### Crystals that contain manganese: net spin moment per atom and formation energy

I calculated the net spin moment per atom and formation energy of 17 crystals that contain manganese with PBE, using VASP, and the table lists the results. Of the quantities listed, only the mean atomic mass is not a calculated value, because it is given by the formula.

```
crystal              net moment per atom (μB)  formation energy (eV/atom)  mean atomic mass (u)
MnCo3 (P2/m)                            2.055                       0.081                  57.9
Mn9CoRe4 (P6_3/mmc)                     1.840                       0.336                  92.7
Mn3SO6 (R-3)                            1.499                      −1.107                  29.3
Mn3Al3Rh2 (P-6m2)                       1.329                      −0.330                  56.4
MnCdO2 (P4/mmm)                         1.242                      −1.085                  49.8
MnFeNi6 (P4/mmm)                        1.227                      −0.109                  57.9
Mn2NiSn (Ama2)                          1.193                       0.019                  71.8
Mg3Mn2In (Fd-3m)                        1.146                       0.133                  49.6
Mn3Cu3Sn2 (P-3m1)                       1.050                       0.088                  74.1
ScMn2SbO6 (Fm-3m)                       1.000                      −1.533                  37.3
MnCr4Si3 (I4/mcm)                       0.781                      −0.191                  43.4
Rb5MnGe8 (R-3m)                         0.286                      −0.091                  76.0
Nb2VMn8Al (P3m1)                        0.078                      −0.155                  58.6
La2MnSi3 (P6/mmm)                       0.000                      −0.627                  69.5
LaMn5Al7 (C2)                           0.000                      −0.263                  46.3
Ca3MnAg5 (R-3)                          0.000                      −0.157                  79.4
Nb4Mn5Ni3 (P-6m2)                       0.000                      −0.164                  68.5
```

I find no clear connection between net spin moment per atom and formation energy among these crystals. MnCdO2 and MnFeNi6 have nearly the same net spin moment per atom, 1.242 μB and 1.227 μB, but clearly different formation energies: −1.085 eV/atom and −0.109 eV/atom.